The table lists the density, maximum zone-centre phonon frequency without LO shift and lattice parameter a of 7 crystals of space group P-4m2 that contain phosphorus, calculated with GFN1-xTB in tblite 0.8.0.

| crystal | density (g/cm³) | max. phonon at Γ, no LO shift (cm⁻¹) | a (Å) |
|---|---|---|---|
| Al3AsP2 | 2.810 | 424.6 | 3.933 |
| Al2GaInP4 | 3.309 | 398.9 | 4.014 |
| AlGa2SbP4 | 3.663 | 385.5 | 3.972 |
| Ga4AsP3 | 4.055 | 335.8 | 4.017 |
| In4AsP3 | 4.832 | 349.0 | 4.237 |
| In3AsP2 | 4.927 | 349.3 | 4.244 |
| In6SbAs2P3 | 5.174 | 337.6 | 4.306 |

Crystals with a larger lattice parameter a tend to have a higher density as well. Al2GaInP4 and AlGa2SbP4 run against this tendency. The lattice parameter a of Al2GaInP4 is larger (4.014 Å against 3.972 Å), yet its density is lower (3.309 g/cm³ against 3.663 g/cm³). For the 3 crystals that contain aluminium, the lattice parameter a averages 3.973 Å. The remaining crystals average 4.201 Å. In terms of lattice parameter a, In6SbAs2P3 (4.306 Å) and Al3AsP2 (3.933 Å) mark the two ends of the range.